Calculated volume per atom, formation energy and band gap of crystals of space group R-3

Calculated with LDA in SIESTA, the volume per atom, formation energy and band gap of 12 crystals of space group R-3 are collected in the table below.

```
crystal    volume per atom (Å³)  formation energy (eV/atom)  band gap (eV)
TiZnBr6                  24.173                      -1.354          0.935
Pd2PtTe6                 23.928                      -0.321          0.000
TiSn2Se6                 23.493                      -0.572          0.000
TiZnCl6                  20.055                      -1.613          1.590
IrRu3Se8                 17.510                      -0.413          0.000
CaMo6S8                  17.423                      -1.162          0.000
YScO3                    12.500                      -4.013          4.372
Na2TaNbO6                11.485                      -3.064          2.304
MgHfO3                   11.107                      -3.596          5.036
GaInO3                   11.032                      -2.130          1.726
Al2O3                     8.719                      -3.395          6.112
LiAlC2O6                  8.255                      -2.264          4.456
```

Taken over the whole table, a lower formation energy is mostly found together with a larger band gap. With a band gap of 6.112 eV, Al2O3 exceeds YScO3 (4.372 eV) in this respect, yet the formation energy of Al2O3, -3.395 eV/atom, is higher than that of YScO3, -4.013 eV/atom.

Usually, LDA gives band gaps that are smaller than those measured.